## Computed work function and density of states near the Fermi level of selected films with (010) faces

Using SIESTA with PBEsol, the work function and density of states near the Fermi level of 12 films with (010) faces were calculated, and they are listed in the following table. The crystal structures had been relaxed with r2SCAN before these calculations.

```json
[
  {"crystal": "PdPtSi2(010)", "crystal structure": "Pmn2_1", "film": "16.6 Å", "work function (eV)": 4.8, "DOS within 0.2 eV of the Fermi level (states/eV per atom)": 0.366},
  {"crystal": "ZrHfCo4Si4(010)", "crystal structure": "C2/m", "film": "7.4 Å", "work function (eV)": 4.4, "DOS within 0.2 eV of the Fermi level (states/eV per atom)": 1.034},
  {"crystal": "TaW3Mo(010)", "crystal structure": "Fmm2", "film": "9.0 Å", "work function (eV)": 4.4, "DOS within 0.2 eV of the Fermi level (states/eV per atom)": 0.734},
  {"crystal": "Cu2PdSn(010)", "crystal structure": "P2_1/m", "film": "4.4 Å", "work function (eV)": 4.6, "DOS within 0.2 eV of the Fermi level (states/eV per atom)": 0.488},
  {"crystal": "Cu2GeS3(010)", "crystal structure": "Imm2", "film": "11.0 Å", "work function (eV)": 4.8, "DOS within 0.2 eV of the Fermi level (states/eV per atom)": 0.069},
  {"crystal": "YNiC2(010)", "crystal structure": "Amm2", "film": "9.0 Å", "work function (eV)": 4.0, "DOS within 0.2 eV of the Fermi level (states/eV per atom)": 0.430},
  {"crystal": "CoNiSi2(010)", "crystal structure": "Pmc2_1", "film": "5.8 Å", "work function (eV)": 4.1, "DOS within 0.2 eV of the Fermi level (states/eV per atom)": 0.763},
  {"crystal": "Ca3Au(010)", "crystal structure": "Pnma", "film": "14.6 Å", "work function (eV)": 1.5, "DOS within 0.2 eV of the Fermi level (states/eV per atom)": 0.824},
  {"crystal": "W3MoSi8(010)", "crystal structure": "Cmmm", "film": "11.7 Å", "work function (eV)": 4.4, "DOS within 0.2 eV of the Fermi level (states/eV per atom)": 0.424},
  {"crystal": "Cu2Pt(010)", "crystal structure": "P2_1/m", "film": "4.1 Å", "work function (eV)": 4.6, "DOS within 0.2 eV of the Fermi level (states/eV per atom)": 0.667},
  {"crystal": "Zr3Ru2MoSi3(010)", "crystal structure": "Amm2", "film": "5.9 Å", "work function (eV)": 3.7, "DOS within 0.2 eV of the Fermi level (states/eV per atom)": 0.893},
  {"crystal": "Ti3MoN2(010)", "crystal structure": "Imm2", "film": "6.2 Å", "work function (eV)": 3.0, "DOS within 0.2 eV of the Fermi level (states/eV per atom)": 0.896}
]
```

The density of states near the Fermi level of ZrHfCo4Si4(010), 1.034 states/eV per atom, is the highest value in the table, and that of Cu2GeS3(010), 0.069 states/eV per atom, is the lowest. The density of states near the Fermi level and the work function tend to move in opposite directions: a higher density of states near the Fermi level usually goes with a smaller work function. An exception is ZrHfCo4Si4(010), whose density of states near the Fermi level of 1.034 states/eV per atom is higher than that of YNiC2(010) (0.430 states/eV per atom), while its work function, 4.4 eV, is larger than that of YNiC2(010), 4.0 eV. Taking the 3 crystals that contain copper separately, their mean density of states near the Fermi level is 0.408 states/eV per atom, compared with 0.707 states/eV per atom for the remaining crystals.